**Calculated maximum atomic spin moment, maximum shift of a host atom and outward shift of the neighbours of point defects in crystals that contain copper**

We look at 7 point defects in crystals that contain copper. The table gives their maximum atomic spin moment, maximum shift of a host atom and outward shift of the neighbours. The values were calculated in VASP with PBEsol.

```
crystal     crystal structure                                                                         defect  max. spin moment of an atom (μB)  max. shift of a host atom (Å)  mean outward shift of neighbours (Å)
AlCuSe2                 I-42d                                            Cu-on-Al antisite, cell of 32 atoms                               0.0                          0.086                                −0.034
InCuSnO4                 Imma                                            In-on-Cu antisite, cell of 28 atoms                               0.3                          0.288                                 0.090
Al2CuO4                  Imma                              Cu-on-Al antisite (6-fold site), cell of 28 atoms                               0.7                          0.136                                 0.101
GaIn3Cu4O8              P-3m1                                     In vacancy (site 2 of 2), cell of 47 atoms                               0.2                          0.245                                 0.243
AlCuO2                   R-3m  Cu-on-Al antisite, +0.8% biaxial strain in the (0001) plane, cell of 28 atoms                               0.7                          0.098                                 0.097
ScGaCu2O4               P-3m1                                            Cu-on-Sc antisite, cell of 32 atoms                               0.7                          0.049                                −0.020
CoCu                     R-3m                                                   Cu vacancy, cell of 31 atoms                               1.6                          0.053                                −0.038
```

Crystals with a larger maximum shift of a host atom mostly have a larger outward shift of the neighbours as well. The In-on-Cu antisite in InCuSnO4 has a larger maximum shift of a host atom than the Cu-on-Al antisite in Al2CuO4 (0.288 Å against 0.136 Å). Yet its outward shift of the neighbours is smaller: 0.090 Å against 0.101 Å. The In-on-Cu antisite in InCuSnO4 has the largest maximum shift of a host atom in the table, 0.288 Å. The smallest maximum shift of a host atom belongs to the Cu-on-Sc antisite in ScGaCu2O4, with 0.049 Å.